Maximum atomic spin moments for a set of crystals that contain selenium

For 10 crystals that contain selenium, maximum atomic spin moments were calculated with LDA using SIESTA. The results are given below. Prior to these calculations, all structures had been relaxed with PBE+D3(BJ). The mean atomic mass is not a calculated result. It follows from the chemical formula.

\begin{tabular}{lrrr}
\hline
crystal & structure & mean atomic mass (u) & max. spin moment of an atom (μB) \\
\hline
TiReSe3S & P3m1 & 83.8 & 0.0 \\
V3Se2S4 & P-3m1 & 48.8 & 0.0 \\
VAlSe4 & P2/m & 65.6 & 0.3 \\
V2SeS3 & P-3m1 & 46.2 & 0.6 \\
VAsTe2Se2 & P2/m & 89.8 & 0.9 \\
VPTe2Se2 & P2/m & 82.5 & 1.0 \\
VBiTe2Se2 & P2/m & 112.2 & 1.0 \\
VSbTe2Se2 & P2/m & 97.6 & 1.2 \\
Hf3V2Se10 & P-3m1 & 95.1 & 1.2 \\
V2Pt3Se9S & P3m1 & 95.3 & 1.5 \\
\hline
\end{tabular}

Replacing one element by the next member of its group does not shift the maximum atomic spin moment consistently: VPTe2Se2 1.0 μB, VAsTe2Se2 0.9 μB, VSbTe2Se2 1.2 μB, VBiTe2Se2 1.0 μB. The data show a tendency for maximum atomic spin moment to increase with mean atomic mass: entries with a higher mean atomic mass mostly have a larger maximum atomic spin moment. The tendency does not hold for TiReSe3S compared with V2SeS3. With mean atomic mass values of 83.8 u and 46.2 u, their maximum atomic spin moments are 0.0 μB and 0.6 μB, so the maximum atomic spin moment of TiReSe3S is smaller. TiReSe3S and VPTe2Se2 have nearly the same mean atomic mass (83.8 u and 82.5 u) but clearly different maximum atomic spin moments (0.0 μB and 1.0 μB).